### Table of maximum shift of a host atom and defect formation energy for point defects in crystals that contain tin

Below are the maximum shift of a host atom and defect formation energy of 11 point defects in crystals that contain tin. These were computed, not measured. We used PBEsol as run in VASP 6.6.1.

| crystal | crystal structure | defect | max. shift of a host atom (Å) | defect formation energy (eV) |
|---|---|---|---|---|
| MnAuSn | half-Heusler | Sn vacancy, cell of 23 atoms | 0.032 | 2.79 |
| W2SnSe2S4 | – | Sn-on-Se antisite (8-fold site), sheet, cell of 27 atoms | 0.616 | 1.91 |
| Si3Sn2C5 | R3m | C vacancy (site 4 of 5), cell of 29 atoms | 0.236 | 3.61 |
| SnO | – | O vacancy, sheet, cell of 35 atoms | 0.328 | 4.09 |
| ZrSnSe2S2 | Cm | Sn-on-Zr antisite (site 2 of 2), cell of 24 atoms | 0.187 | 3.13 |
| TiSn3SeS7 | Cm | Sn vacancy (next to 6 S), cell of 23 atoms | 0.978 | 1.98 |
| Si2GeSn3N8 | Imm2 | Sn vacancy (6-fold site), cell of 27 atoms | 0.115 | 6.86 |
| Cs2SnCl6 | Fm-3m | H interstitial, cell of 37 atoms | 0.590 | 1.04 |
| SiGe3Sn2 | P3m1 | Sn-on-Si antisite, cell of 24 atoms | 0.178 | 0.17 |
| SnPb4Te3Se2 | R3m | Pb vacancy (site 2 of 4), cell of 29 atoms | 0.192 | 1.77 |
| BaSn3 | P6_3/mmc | Ba vacancy, cell of 23 atoms | 0.132 | 0.74 |

The maximum shift of a host atom ranged from 0.032 Å for the Sn vacancy in MnAuSn to 0.978 Å for the Sn vacancy in TiSn3SeS7. We looked for a link between defect formation energy and maximum shift of a host atom. The table showed none that was clear. All defects were neutral. Atoms were exchanged with the pure elements to get the energies.